Listed below are 16 crystals that contain indium together with their estimated Vickers hardness, bulk modulus and longitudinal speed of sound. All values were obtained from PET-MAD-S 1.6 calculations performed in UPET.

```json
[
  {"crystal": "Ga3InN4 (P-43m)", "estimated Vickers hardness (GPa)": 14, "bulk modulus (GPa)": 174.7, "longitudinal speed of sound (km/s)": 6.83},
  {"crystal": "Al2InAs2P (I-4m2)", "estimated Vickers hardness (GPa)": 6, "bulk modulus (GPa)": 66.8, "longitudinal speed of sound (km/s)": 5.35},
  {"crystal": "AlInAsP (Pmm2)", "estimated Vickers hardness (GPa)": 5, "bulk modulus (GPa)": 67.2, "longitudinal speed of sound (km/s)": 5.16},
  {"crystal": "GaIn3P4 (Cm)", "estimated Vickers hardness (GPa)": 5, "bulk modulus (GPa)": 67.5, "longitudinal speed of sound (km/s)": 4.97},
  {"crystal": "Al3In4As7 (C2)", "estimated Vickers hardness (GPa)": 5, "bulk modulus (GPa)": 60.9, "longitudinal speed of sound (km/s)": 4.59},
  {"crystal": "GaIn4As2N3 (R3m)", "estimated Vickers hardness (GPa)": 4, "bulk modulus (GPa)": 89.5, "longitudinal speed of sound (km/s)": 4.50},
  {"crystal": "Ga3InSb2P2 (R3m)", "estimated Vickers hardness (GPa)": 5, "bulk modulus (GPa)": 58.5, "longitudinal speed of sound (km/s)": 4.50},
  {"crystal": "AlIn5SbAs3PN (P1)", "estimated Vickers hardness (GPa)": 5, "bulk modulus (GPa)": 64.2, "longitudinal speed of sound (km/s)": 4.39},
  {"crystal": "AlIn3Sb2P2 (Fmm2)", "estimated Vickers hardness (GPa)": 4, "bulk modulus (GPa)": 55.1, "longitudinal speed of sound (km/s)": 4.29},
  {"crystal": "AlIn2SbAs2 (I-4m2)", "estimated Vickers hardness (GPa)": 4, "bulk modulus (GPa)": 56.4, "longitudinal speed of sound (km/s)": 4.25},
  {"crystal": "In5As3P2 (Imm2)", "estimated Vickers hardness (GPa)": 4, "bulk modulus (GPa)": 59.2, "longitudinal speed of sound (km/s)": 4.24},
  {"crystal": "Ga3In2SbAs4 (R3m)", "estimated Vickers hardness (GPa)": 5, "bulk modulus (GPa)": 55.3, "longitudinal speed of sound (km/s)": 4.19},
  {"crystal": "GaIn4Sb3P2 (Cm)", "estimated Vickers hardness (GPa)": 4, "bulk modulus (GPa)": 50.6, "longitudinal speed of sound (km/s)": 3.98},
  {"crystal": "InAlSb2 (R3m)", "estimated Vickers hardness (GPa)": 3, "bulk modulus (GPa)": 46.2, "longitudinal speed of sound (km/s)": 3.91},
  {"crystal": "Ga3In2BSb6 (P3m1)", "estimated Vickers hardness (GPa)": 4, "bulk modulus (GPa)": 48.9, "longitudinal speed of sound (km/s)": 3.87},
  {"crystal": "Al2Ga3In3Sb8 (Cm)", "estimated Vickers hardness (GPa)": 4, "bulk modulus (GPa)": 45.6, "longitudinal speed of sound (km/s)": 3.84}
]
```

Crystals with a higher bulk modulus tend to have a higher longitudinal speed of sound as well, although the relation is not strict. The tendency does not hold for GaIn4As2N3 and Al2InAs2P. Although the bulk modulus of GaIn4As2N3 is higher (89.5 GPa compared with 66.8 GPa), its longitudinal speed of sound, 4.50 km/s, is lower than that of Al2InAs2P, 5.35 km/s.